Volume per atom and density of crystals of two elements

We calculated the volume per atom and density of 16 crystals of two elements. The method was PBE+D3. The calculations ran in GPAW 26.7.0. The mean atomic mass comes from the formula alone. No calculation was needed for it.

```
crystal	structure	volume per atom (Å³)	density (g/cm³)	mean atomic mass (u)
SiO2	I-42d	14.80	2.2	20
SiO2	P6_422	14.08	2.4	20
SiO2	P3_221	12.89	2.6	20
MgB2	P6/mmm	9.34	2.7	15
VS2	CdI2 type	17.02	3.7	38
TiSi2	P6/mmm	13.70	4.2	35
CsI	CsCl type	50.67	4.3	130
SnS2	CdI2 type	23.18	4.4	61
GaAs	wurtzite	23.46	5.1	72
CdSe	wurtzite	28.46	5.6	96
MoSi2	I4/mmm	13.29	6.3	51
TiSe	CsCl type	15.79	6.7	63
TaS2	P6_3/mmc	19.15	7.1	82
HgTe	zinc blende	35.04	7.8	164
PtS2	CdI2 type	17.29	8.3	86
NbRh	Pmma	15.44	10.5	98
```

The volume per atom and the mean atomic mass tend to rise together. There may be exceptions. Compare SnS2 with NbRh. SnS2 has a volume per atom of 23.18 Å³, NbRh one of 15.44 Å³. Still, SnS2 has a lower mean atomic mass, with 61 u against 98 u. SiO2 (I-42d) and MoSi2 are another exception. SiO2 (I-42d) has the larger volume per atom, with 14.80 Å³ against 13.29 Å³. Yet its mean atomic mass of 20 u is lower than that of MoSi2, which is 51 u. Group the crystals by whether they contain silicon. There are 5 that do, with a mean volume per atom of 13.75 Å³. The others have a mean volume per atom of 23.17 Å³.